**Calculated degree of spin polarisation near the Fermi level, volume per atom and net spin moment per atom for crystals of two elements**

We calculated the degree of spin polarisation near the Fermi level, volume per atom and net spin moment per atom for 9 crystals of two elements, using RPBE in SIESTA, and collected the results in the table that follows.

| crystal | structure | degree of spin polarisation (%) | volume per atom (Å³) | net moment per atom (μB) |
|---|---|---|---|---|
| AgRu | WC type | 0.3 | 16.4 | 0.606 |
| CrAu4 | I4/m | 20.2 | 18.3 | 0.816 |
| Ta2Co | antifluorite | 22.2 | 17.7 | 0.270 |
| NbNi3 | Cu3Au type | 38.4 | 12.8 | 0.170 |
| LaNi5 | P6/mmm | 46.5 | 14.6 | 0.251 |
| Co3Ir | Cmmm | 56.7 | 12.3 | 1.380 |
| Co3Rh | Cmmm | 62.0 | 12.2 | 1.495 |
| Co3Cu | Cmmm | 73.1 | 11.5 | 1.293 |
| Co3Pd | Cmmm | 77.5 | 12.5 | 1.431 |

If you sort by degree of spin polarisation near the Fermi level, the volumes per atom tend to drop as you go, so a higher degree of spin polarisation near the Fermi level mostly goes with a smaller volume per atom. An exception is Co3Pd: its degree of spin polarisation near the Fermi level is higher than that of Co3Rh (77.5 % against 62.0 %), yet its volume per atom is larger (12.5 Å³ against 12.2 Å³). The mean degree of spin polarisation near the Fermi level is 58.3 % for the 5 crystals that contain cobalt and 26.3 % for all the rest.